**Maximum shift of a host atom, density of states near the Fermi level and defect formation energy of point defects in crystals that contain copper**

The table lists the maximum shift of a host atom, density of states near the Fermi level and defect formation energy of 15 point defects in crystals that contain copper, calculated with r2SCAN in the unnamed code.

| crystal | crystal structure | defect | max. shift of a host atom (Å) | DOS within 0.4 eV of the Fermi level (states/eV per atom) | defect formation energy (eV) |
|---|---|---|---|---|---|
| LuCu5 | F-43m | Cu-on-Lu antisite, cell of 24 atoms | 0.115 | 0.4 | 2.6 |
| LaCu7O12 | Im-3 | O interstitial, cell of 41 atoms | 0.501 | 0.4 | 2.6 |
| CuGeAsSe | R3m | Se interstitial, cell of 29 atoms | 1.155 | 0.3 | 2.3 |
| YCu | CsCl type | Cu-on-Y antisite, cell of 32 atoms | 0.395 | 0.6 | 2.2 |
| In5CuSe8 | F-43m | Cu-on-In antisite (4-fold site), cell of 28 atoms | 0.139 | 0.5 | 2.1 |
| TaAlCu2 | P4/mmm | Al vacancy, cell of 31 atoms | 0.076 | 0.5 | 2.0 |
| MgAl2Cu | Cmcm | Mg vacancy, cell of 31 atoms | 0.066 | 0.3 | 1.4 |
| Cu4Pd | I4/m | B interstitial, cell of 31 atoms | 0.131 | 0.3 | 1.4 |
| MnInCu4 | P6_3mc | Cu-on-Mn antisite, cell of 36 atoms | 0.075 | 0.3 | 0.7 |
| Al2Cu | Cmcm | Cu vacancy, cell of 35 atoms | 0.048 | 0.3 | 0.6 |
| Cu | fcc | H interstitial, cell of 28 atoms | 0.040 | 0.3 | 0.5 |
| GaCuS2 | Pmn2_1 | Cu vacancy, cell of 31 atoms | 0.108 | 0.1 | 0.5 |
| NbCuPd6 | P4/mmm | Cu-on-Pd antisite (next to 4 Cu and 8 Pd), cell of 32 atoms | 0.035 | 0.6 | 0.0 |
| Al7Cu | P2/m | Cu-on-Al antisite (site 5 of 5), cell of 32 atoms | 0.101 | 0.4 | -0.3 |
| ZnCuS2 | P3m1 | Zn-on-Cu antisite, +2% biaxial strain in the (0001) plane, cell of 36 atoms | 0.068 | 0.5 | -1.4 |

The maximum shift of a host atom ranges from 0.035 Å for the Cu-on-Pd antisite in NbCuPd6 to 1.155 Å for the Se interstitial in CuGeAsSe. Maximum shift of a host atom and defect formation energy tend to rise together, with a larger maximum shift of a host atom mostly paired with a higher defect formation energy. Exceptions exist. For the Cu vacancy in GaCuS2, the maximum shift of a host atom is 0.108 Å and the defect formation energy 0.5 eV, for the Mg vacancy in MgAl2Cu they are 0.066 Å and 1.4 eV, so the maximum shift of a host atom of the Cu vacancy in GaCuS2 is larger while its defect formation energy is lower.

The energies given are for neutral defects whose atoms come from or go to the pure elements.